Let us work through a set of 7 crystals that contain niobium. Their formation energy, maximum atomic spin moment and mean nearest-neighbour distance were calculated with VASP at the PBEsol level and are listed below.

```
crystal        structure  formation energy (eV/atom)  max. spin moment of an atom (μB)  mean nearest-neighbour distance (Å)
NbFeO4              Cmmm                     -2.0804                               3.9                                1.981
Ta2NbVO8              Pm                     -2.6723                               1.8                                1.964
TiNb2VO8              Cm                     -2.7163                               1.6                                1.894
Ba4NbRuPb2O12     I4/mmm                     -2.1310                               1.3                                2.202
NbZn2Ni9          P4/mmm                     -0.2167                               0.4                                2.492
NbRuO4            P2_1/c                     -1.8338                               0.2                                2.010
NbMn2           P6_3/mmc                     -0.2036                               0.0                                2.479
```

In most rows, the formation energy is higher when the mean nearest-neighbour distance is larger. This is a tendency rather than a strict rule. Compare Ba4NbRuPb2O12 and NbFeO4. Ba4NbRuPb2O12 has the larger mean nearest-neighbour distance, 2.202 Å against 1.981 Å. But its formation energy, -2.1310 eV/atom, is lower than the -2.0804 eV/atom of NbFeO4. As always with such calculations, they do not show whether all of these crystals can be made, and some have only been studied on paper.